For 13 crystals of four elements, the density of states near the Fermi level, mean nearest-neighbour distance and density were calculated with PBEsol using Quantum ESPRESSO 7.5. The results are given in the table. The mean atomic mass in the table is determined by the composition alone and is not an output of the calculations.

```
crystal      structure  DOS within 0.2 eV of the Fermi level (states/eV per atom)  mean atomic mass (u)  mean nearest-neighbour distance (Å)  density (g/cm³)
Zr3Ti3In2C2      P-4m2                                                      0.636                    67                                 2.35              6.6
CaLiAlCu         F-43m                                                      0.606                    34                                 2.85              3.2
SrCaRu2O6         Imm2                                                      0.526                    43                                 2.05              6.1
HfTiW2Mo2         Imm2                                                      0.488                   131                                 2.77             12.7
Sc2ZnCuSi4       P-4m2                                                      0.442                    41                                 2.58              4.5
TiTaVC3           I4mm                                                      0.431                    53                                 2.09              8.8
ZrTiTaAl5       P4/mmm                                                      0.389                    57                                 2.81              5.7
Zr2HfNb2N5         R3m                                                      0.364                    62                                 2.22              9.2
InCdCuO3          P3m1                                                      0.299                    56                                 2.19              7.8
HfW2Si3Ge3        I4mm                                                      0.239                    94                                 2.65             10.5
Hf2Ti2NbC5        Imm2                                                      0.220                    61                                 2.20              9.1
K2MnAgF6         Fm-3m                                                      0.201                    35                                 2.19              3.8
GeSnPCl            R3m                                                      0.091                    64                                 2.73              4.7
```

Among the listed crystals, the density of states near the Fermi level is highest for Zr3Ti3In2C2 (0.636 states/eV per atom) and lowest for GeSnPCl (0.091 states/eV per atom). The data give no indication of a systematic dependence of the mean nearest-neighbour distance on the density of states near the Fermi level.